## Calculated maximum atomic spin moment and Fermi velocity of crystals that contain iron

Calculations with PBEsol in FLEUR MaX-R8.1 provided the maximum atomic spin moment and Fermi velocity of the 11 crystals that contain iron listed here. Structural relaxation was done separately, with PBE, before these calculations. The column with the mean atomic mass follows from the formula alone.

```
crystal  structure  max. spin moment of an atom (μB)  mean atomic mass (u)  mean Fermi velocity (×10⁵ m/s)
FeCuSe2       P3m1                               3.1                 69.33                           1.953
Fe3Si        Fm-3m                               2.5                 48.91                           2.440
FeCoNi        Imm2                               2.6                 57.82                           2.474
FeCoPt2      F-43m                               3.0                126.23                           2.554
ZnFeCo2     P4/mmm                               2.7                 59.77                           2.576
Fe2CoPt       P2/m                               2.8                 91.43                           2.688
FePd     CsCl type                               3.1                 81.13                           2.744
Ga2Fe       P4/mmm                               1.9                 65.10                           2.819
FeCoPt2       Pmmm                               2.9                126.23                           2.993
Fe2CoAg       Pmmm                               2.7                 69.62                           3.030
InFeCo2     P4/mmm                               2.8                 72.13                           4.536
```

The mean atomic mass and the maximum atomic spin moment tend to rise together: a higher mean atomic mass usually comes with a larger maximum atomic spin moment. Fe2CoPt does not follow this tendency: its mean atomic mass is higher than that of FeCuSe2 (91.43 u compared with 69.33 u), yet its maximum atomic spin moment is smaller (2.8 μB compared with 3.1 μB).